**Computed cohesive energies of crystals of space group R3m**

For 9 crystals of space group R3m we computed the cohesive energies at the AFQMC level in the unnamed code. The results are given in the following table. All calculations start from structures relaxed with HSE06+D3. We list the mean atomic mass for reference. It is taken from the formula rather than computed.

```json
[
  {"crystal": "InBiTe3", "cohesive energy (eV/atom)": 2.77, "mean atomic mass (u)": 141},
  {"crystal": "InBiSe3", "cohesive energy (eV/atom)": 3.14, "mean atomic mass (u)": 112},
  {"crystal": "InBiS3", "cohesive energy (eV/atom)": 3.41, "mean atomic mass (u)": 84},
  {"crystal": "AuCN", "cohesive energy (eV/atom)": 4.86, "mean atomic mass (u)": 74},
  {"crystal": "TeCO", "cohesive energy (eV/atom)": 4.33, "mean atomic mass (u)": 52},
  {"crystal": "AgCN", "cohesive energy (eV/atom)": 4.61, "mean atomic mass (u)": 45},
  {"crystal": "SeCO", "cohesive energy (eV/atom)": 4.62, "mean atomic mass (u)": 36},
  {"crystal": "CuCN", "cohesive energy (eV/atom)": 5.02, "mean atomic mass (u)": 30},
  {"crystal": "CSO", "cohesive energy (eV/atom)": 4.94, "mean atomic mass (u)": 20}
]
```

For the cohesive energy, the range runs from 2.77 eV/atom for InBiTe3 up to 5.02 eV/atom for CuCN. Crystals with a higher cohesive energy tend to have a lower mean atomic mass, though not in every case. One exception is AuCN compared with AgCN: AuCN has the higher cohesive energy of the two (4.86 eV/atom against 4.61 eV/atom), yet its mean atomic mass is higher (74 u against 45 u). With cohesive energies of 4.86 eV/atom and 4.94 eV/atom, AuCN and CSO are almost level, but the mean atomic mass separates them clearly: 74 u against 20 u.